The table below lists the effective hole mass, band gap and density of 13 crystals that contain bromine, as calculated with r2SCAN in GPAW.

```
crystal            structure  hole mass (mₑ)  band gap (eV)  density (g/cm³)
Li4BrCl3               Pm-3m           1.103           6.83             2.50
NaCaBr3     cubic perovskite           1.432           3.79             2.79
NaBr                    Cmcm           1.360           4.48             3.03
Na4Br3F                Pm-3m           1.450           5.12             3.08
NaBrO3                   R3m           0.984           3.78             3.15
NaBr               CsCl type           0.995           3.79             3.40
CsGeBr2Cl                 Cm           0.184           1.57             3.82
CaTlBr3     cubic perovskite           1.496           3.72             4.49
Cs2AgSbBr6             Fm-3m           0.359           1.11             4.55
CsPbBr3     cubic perovskite           0.172           1.99             4.59
CsPbBr3                 Pnma           1.565           3.25             5.01
TlCu2Br3                Cmcm           1.343           2.11             5.79
AgBr               rock salt           0.578           1.25             6.42
```

The density is highest for AgBr, with 6.42 g/cm³, and lowest for Li4BrCl3, with 2.50 g/cm³. A higher density is usually accompanied by a smaller band gap in this table. An exception is CsPbBr3 (Pnma) compared with CsGeBr2Cl. Its density is higher: 5.01 g/cm³ versus 3.82 g/cm³. Its band gap is larger: 3.25 eV versus 1.57 eV. The same irregularity appears in the comparison of TlCu2Br3 with Cs2AgSbBr6, where TlCu2Br3 combines the higher density (5.79 g/cm³, against 4.55 g/cm³) with a band gap that is larger (2.11 eV, against 1.11 eV). With densities of 4.49 g/cm³ and 4.55 g/cm³, CaTlBr3 and Cs2AgSbBr6 are almost alike in this respect, whereas their band gaps, 3.72 eV and 1.11 eV, are clearly apart. Those 5 crystals in the table that contain sodium average 3.09 g/cm³ in density, while the others average 4.65 g/cm³.